I used ABINIT 10.8.3 with PBE to calculate the distance to the site's neighbours and maximum atomic spin moment for 6 point defects in crystals that contain oxygen. The table gives the values I obtained.

| crystal | crystal structure | defect | mean distance to neighbours (Å) | max. spin moment of an atom (μB) |
|---|---|---|---|---|
| TiSiO4 | Pmn2_1 | 12.5% As | 2.5232 | 0.34 |
| HfO2 | P4_2/nmc | 25% N, +1% biaxial strain in the (001) plane | 2.1524 | 0.36 |
| MgAlGaO4 | R3m | 25% N | 2.0532 | 0.47 |
| Al2O3 | R-3c | Zr-doped, cell of 40 atoms | 2.1406 | 0.56 |
| LiTaO3 | R-3 | 25% W | 2.0008 | 0.62 |
| Ba2ZrTiO6 | Fm-3m | 16.7% N | 2.1248 | 0.68 |

The distance to the site's neighbours ranges from 2.0008 Å for LiTaO3 with 25% W to 2.5232 Å for TiSiO4 with 12.5% As. The distance to the site's neighbours and the maximum atomic spin moment mostly move in opposite directions: when the distance to the site's neighbours is larger, the maximum atomic spin moment is usually smaller. I noticed at least one case that does not fit. With 2.1406 Å, the distance to the site's neighbours of Zr-doped Al2O3 is larger than the 2.0532 Å of MgAlGaO4 with 25% N, but the maximum atomic spin moment of Zr-doped Al2O3 is larger, at 0.56 μB against 0.47 μB. A similar distance to the site's neighbours does not mean a similar maximum atomic spin moment here. HfO2 with 25% N and Zr-doped Al2O3 have distances to the site's neighbours of 2.1524 Å and 2.1406 Å, but maximum atomic spin moments of 0.36 μB and 0.56 μB.